Each row of the table is one of 11 crystals of space group Cm that contain sulfur, and the columns give the degree of spin polarisation near the Fermi level and net spin moment per atom. These numbers were not measured but calculated, with PBE+D3(BJ) in GPAW 26.7.0.

| crystal | degree of spin polarisation (%) | net moment per atom (μB) |
|---|---|---|
| VFeTe2S2 | 3.09 | 0.1 |
| NbVSnS6 | 17.78 | 0.1 |
| NbCrS4 | 33.13 | 0.1 |
| VSnSe3S | 36.83 | 0.1 |
| TiVSnS6 | 39.23 | 0.1 |
| VSnSeS3 | 52.78 | 0.1 |
| VSn2Se4S2 | 61.66 | 0.1 |
| Hf2VSe2S4 | 83.38 | 0.1 |
| VInSe2S2 | 84.69 | 0.3 |
| V2SbAsS6 | 99.56 | 0.4 |
| V2AsPS6 | 99.88 | 0.4 |

The degree of spin polarisation near the Fermi level spans a range from 3.09 % for VFeTe2S2 up to 99.88 % for V2AsPS6. These are the lowest and highest values in the table. There is a tendency in the table: where the degree of spin polarisation near the Fermi level is higher, the net spin moment per atom is usually larger as well. It is a tendency, not a strict law, so some crystals may not follow it. Hf2VSe2S4 and VInSe2S2 have nearly the same degree of spin polarisation near the Fermi level, 83.38 % and 84.69 %, but their net spin moment per atom differs clearly: 0.1 μB against 0.3 μB.